Calculated change in volume per atom, maximum atomic spin moment and distance to the site's neighbours of point defects in crystals that contain titanium

For 12 point defects in crystals that contain titanium, the change in volume per atom, maximum atomic spin moment and distance to the site's neighbours were obtained from PBEsol calculations carried out with the unnamed plane-wave code, and the results are collected in the following table.

```
crystal    crystal structure                                          defect  change in volume (%)  max. spin moment of an atom (μB)  mean distance to neighbours (Å)
TiNi4SiO8              F-43m                      Sb-doped, cell of 28 atoms                   5.9                             1.508                            2.239
TiCrC2                  R-3m                      Hf-doped, cell of 28 atoms                   2.3                             0.429                            2.189
Mg2TiO4               spinel                                        3.12% Cl                   2.1                             0.356                            2.392
SrTiGeO5              P2_1/c                      Ga-doped, cell of 32 atoms                   1.1                             0.197                            1.843
TiO2                    Imma  2.78% N, +3% biaxial strain in the (100) plane                   0.4                             0.507                            2.000
ZrHf2TiO8               C222                       N-doped, cell of 48 atoms                   0.3                             0.532                            2.108
Ti3Co7Mo3                R3m                                        14.3% Fe                   0.2                             1.149                            2.344
TiCo               CsCl type                      Fe-doped, cell of 32 atoms                  -0.1                             0.924                            2.534
Ti2O               CdI2 type                      Mn-doped, cell of 27 atoms                  -0.6                             2.892                            2.252
La2Ti2O7              Cmc2_1                      Fe-doped, cell of 44 atoms                  -0.7                             2.744                            1.909
ThTi2O6                 C2/c                      Mn-doped, cell of 36 atoms                  -0.7                             2.331                            1.893
Ti                       hcp                      Fe-doped, cell of 36 atoms                  -1.1                             2.296                            2.815
```

- Of all the entries, Sb-doped TiNi4SiO8 shows the largest change in volume per atom (5.9 %) and Fe-doped Ti the smallest (-1.1 %).
- A larger maximum atomic spin moment is usually accompanied by a smaller change in volume per atom in this table.
- Not every pair follows the trend. Sb-doped TiNi4SiO8, whose maximum atomic spin moment is larger than that of TiO2 with 2.78% N (1.508 μB versus 0.507 μB), has a change in volume per atom of 5.9 %, which is larger than the 0.4 % found for TiO2 with 2.78% N.